We compute the minimum direct gaps of 11 crystals that contain indium with TPSS, using VASP, and collect the results in the table below. We relax all crystal structures with PBE before these calculations. The mean atomic mass column reflects the composition only and is not a result of the calculations.

\begin{tabular}{lrrr}
\hline
crystal & structure & mean atomic mass (u) & minimum direct gap (eV) \\
\hline
Al3InO6 & Cm & 29.18 & 2.650 \\
ScAlIn2O6 & R3 & 39.76 & 2.847 \\
Al2In3Sb3P2 & Imm2 & 82.57 & 0.319 \\
NbInSn2O6 & Amm2 & 54.11 & 2.344 \\
AlInAs2 & P-4m2 & 72.91 & 0.666 \\
Y3Sc2In3N8 & Pm & 50.82 & 1.352 \\
GaInO3 & R-3 & 46.51 & 1.784 \\
AlGa2InAs4 & Cm & 72.62 & 0.385 \\
Al3GaIn2N6 & Cm & 38.70 & 1.476 \\
AlIn4SbP4 & Cm & 73.19 & 0.165 \\
La2InBiO6 & P-6m2 & 69.76 & 2.750 \\
\hline
\end{tabular}

The minimum direct gap ranges from 0.165 eV for AlIn4SbP4 to 2.847 eV for ScAlIn2O6. A higher mean atomic mass mostly goes with a smaller minimum direct gap in this set. La2InBiO6 and Al3GaIn2N6 illustrate a departure: the mean atomic mass is 69.76 u for La2InBiO6 and 38.70 u for Al3GaIn2N6, but the minimum direct gap of La2InBiO6 (2.750 eV) is larger than that of Al3GaIn2N6 (1.476 eV). For the 5 entries that contain oxygen, the average minimum direct gap comes to 2.475 eV, while the remaining entries average 0.727 eV.